Crystals of space group R-3m: volumes per atom

We ran PBEsol calculations in VASP on 13 crystals of space group R-3m, and the table shows the resulting volumes per atom. The mean atomic mass is included for reference and is fixed by the formula, not by any calculation.

```json
[
  {"crystal": "La2Ni7", "mean atomic mass (u)": 76.52, "volume per atom (Å³)": 14.288},
  {"crystal": "Al5Ag2", "mean atomic mass (u)": 50.09, "volume per atom (Å³)": 16.254},
  {"crystal": "Mo2P2O", "mean atomic mass (u)": 53.97, "volume per atom (Å³)": 17.704},
  {"crystal": "BaSrI2F2", "mean atomic mass (u)": 86.12, "volume per atom (Å³)": 31.593},
  {"crystal": "AlGaAu6F12", "mean atomic mass (u)": 75.33, "volume per atom (Å³)": 13.918},
  {"crystal": "Ba3Nb2O8", "mean atomic mass (u)": 55.83, "volume per atom (Å³)": 17.201},
  {"crystal": "Sc", "mean atomic mass (u)": 44.96, "volume per atom (Å³)": 23.580},
  {"crystal": "Fe2TeO", "mean atomic mass (u)": 63.82, "volume per atom (Å³)": 13.786},
  {"crystal": "W4Mo", "mean atomic mass (u)": 166.26, "volume per atom (Å³)": 15.657},
  {"crystal": "GdMg2Ni9", "mean atomic mass (u)": 61.17, "volume per atom (Å³)": 12.883},
  {"crystal": "Cu4Ru", "mean atomic mass (u)": 71.05, "volume per atom (Å³)": 11.930},
  {"crystal": "K4PbP2", "mean atomic mass (u)": 60.79, "volume per atom (Å³)": 37.064},
  {"crystal": "NaCrO2", "mean atomic mass (u)": 26.75, "volume per atom (Å³)": 10.151}
]
```

Of all the crystals in the table, K4PbP2 has the largest volume per atom at 37.064 Å³, while NaCrO2 has the smallest at 10.151 Å³. The volume per atom does not follow the mean atomic mass in any recognisable pattern across this set. GdMg2Ni9 and K4PbP2 have nearly the same mean atomic mass, 61.17 u and 60.79 u, yet their volume per atom differs clearly, at 12.883 Å³ and 37.064 Å³.